Net spin moment per atom and mean nearest-neighbour distance in crystals of space group R-3, computed values

For 7 crystals of space group R-3, net spin moment per atom and mean nearest-neighbour distance were computed using PBE in Quantum ESPRESSO 7.5, and the results are collected below.

| crystal | net moment per atom (μB) | mean nearest-neighbour distance (Å) |
|---|---|---|
| Ca2LaFeO6 | 0.30 | 2.04 |
| Cs2LiOs2O6 | 0.05 | 2.18 |
| Sr2LaFeO6 | 0.30 | 2.07 |
| FeCo3S8 | 0.25 | 2.21 |
| LiMnPO4 | 0.71 | 1.67 |
| La2MgCrO6 | 0.20 | 2.04 |
| Ti2MnCdO6 | 0.50 | 1.95 |

A larger mean nearest-neighbour distance tends to come with a smaller net spin moment per atom in this set. Compare Sr2LaFeO6 with La2MgCrO6. The mean nearest-neighbour distance of Sr2LaFeO6 is 2.07 Å, that of La2MgCrO6 2.04 Å, and yet the net spin moment per atom of Sr2LaFeO6 (0.30 μB) is larger than that of La2MgCrO6 (0.20 μB). Between LiMnPO4 (1.67 Å) and FeCo3S8 (2.21 Å) lies the whole spread of mean nearest-neighbour distance in this table.